For this exercise I calculated the volume per atom and formation energy of 9 crystals that contain yttrium with MACE-MPA-0, running MACE 0.3.16, and collected the results in the table below.

| crystal | volume per atom (Å³) | formation energy (eV/atom) |
|---|---|---|
| YTaW2Mo2 (Imm2) | 18.47 | 0.0975 |
| YOs4P12 (Im-3) | 15.55 | -0.5913 |
| Y2AlSi2 (Immm) | 20.39 | -0.7444 |
| YSc3In4N8 (P3m1) | 15.65 | -0.7995 |
| YAl5N6 (C2/m) | 9.58 | -1.1868 |
| YZrN2 (R-3m) | 13.35 | -1.7725 |
| YScPdO4 (I4mm) | 12.65 | -2.5911 |
| Y3ReO8 (Cmcm) | 12.65 | -2.9840 |
| YScO3 (R3c) | 13.21 | -3.6713 |

Of all entries, YTaW2Mo2 has the highest formation energy, at 0.0975 eV/atom, and YScO3 the lowest, at -3.6713 eV/atom. On the whole, formation energy rises with volume per atom in this table, though not in every case. Among the exceptions I count YScO3 and YAl5N6. Here the crystal with the larger volume per atom, YScO3 (13.21 Å³ against 9.58 Å³), has the lower formation energy (-3.6713 eV/atom against -1.1868 eV/atom).